### Films with (10-10) faces: density of states near the Fermi level and work function

Calculations with r2SCAN in GPAW 26.7.0 gave the density of states near the Fermi level and work function of the 18 films with (10-10) faces listed here. Before these calculations, the structures had been relaxed with PBE.

| crystal | crystal structure | film | DOS within 0.2 eV of the Fermi level (states/eV per atom) | work function (eV) |
|---|---|---|---|---|
| Nb2C(10-10) | – | 11 Å, Nb at the surface | 0.6 | 3.280 |
| TaN(10-10) | P-62m | 10.6 Å | 0.4 | 3.700 |
| NaHg2(10-10) | – | 14 Å, Hg at the surface | 0.4 | 3.841 |
| HfN(10-10) | NiAs type | 13.6 Å | 0.3 | 3.910 |
| Na3In2Hg4(10-10) | – | 14 Å, In at the surface | 0.5 | 3.996 |
| HfTi2C3(10-10) | P-3m1 | 10.9 Å | 0.4 | 4.036 |
| Ta2N(10-10) | CdI2 type | 10.8 Å | 0.6 | 4.109 |
| TaW2N3(10-10) | – | 8 Å, Ta at the surface | 0.6 | 4.257 |
| Al2Si(10-10) | CdI2 type | 22.2 Å | 0.4 | 4.258 |
| TaMoN2(10-10) | – | 8 Å, N at the surface | 0.4 | 4.380 |
| ZnPtSn2(10-10) | P-3m1 | 15.2 Å | 0.4 | 4.411 |
| MoC(10-10) | – | 10 Å, C at the surface | 0.4 | 4.433 |
| AuSn(10-10) | NiAs type | 11.5 Å | 0.5 | 4.447 |
| HfTa2C3(10-10) | P-3m1 | 11.1 Å | 0.3 | 4.519 |
| Mn3Bi2As(10-10) | – | 11 Å, As at the surface | 0.4 | 4.584 |
| Ta3Mo3As2N4(10-10) | – | 8 Å, As at the surface | 0.5 | 4.925 |
| GaSe(10-10) | NiAs type | 13.3 Å | 0.3 | 4.926 |
| Mo4AsC3(10-10) | – | 10 Å, As at the surface | 0.6 | 5.011 |

No clear relation between density of states near the Fermi level and work function was seen in this table. The largest work function was found for Mo4AsC3(10-10), at 5.011 eV. The smallest work function belonged to Nb2C(10-10), at 3.280 eV. The 3 crystals that contain arsenic had a mean work function of 4.840 eV, the others one of 4.167 eV.